Sheets that contain chlorine: energy above the bulk, band gap and mean nearest-neighbour distance

This page gathers energy above the bulk, band gap and mean nearest-neighbour distance for 10 sheets that contain chlorine. None of these numbers are measured. They come from LDA calculations run in SIESTA.

| crystal | form | energy above the bulk (J/m²) | band gap (eV) | mean nearest-neighbour distance (Å) |
|---|---|---|---|---|
| LiBiCl4 | 2 layers | 0.162 | 2.67 | 2.59 |
| Zr2BrN2Cl | 3 layers | 0.164 | 1.10 | 2.34 |
| Zn3CdCl8 | 2 layers | 0.165 | 4.36 | 2.46 |
| GaCCl | single layer | 0.187 | 0.00 | 2.00 |
| Hf2BrN2Cl | 3 layers | 0.214 | 1.46 | 2.31 |
| Ti2BrN2Cl | 2 layers | 0.229 | 0.29 | 2.20 |
| In2BrClO2 | single layer | 0.238 | 2.40 | 2.29 |
| BiTeCl | 2 layers | 0.307 | 1.13 | 2.95 |
| NbWN2Cl2 | single layer | 0.407 | 0.00 | 2.16 |
| AgBiCl2O | single layer | 1.202 | 0.52 | 2.41 |

On the whole, a larger band gap goes with a larger mean nearest-neighbour distance in this table. Expect some exceptions. The tendency does not hold for In2BrClO2 and AgBiCl2O. The band gap of In2BrClO2 is 2.40 eV and that of AgBiCl2O is 0.52 eV, but the mean nearest-neighbour distance of In2BrClO2 (2.29 Å) is smaller than that of AgBiCl2O (2.41 Å). Another exception is Zn3CdCl8: it has a larger band gap than BiTeCl (4.36 eV versus 1.13 eV), but its mean nearest-neighbour distance is smaller (2.46 Å versus 2.95 Å).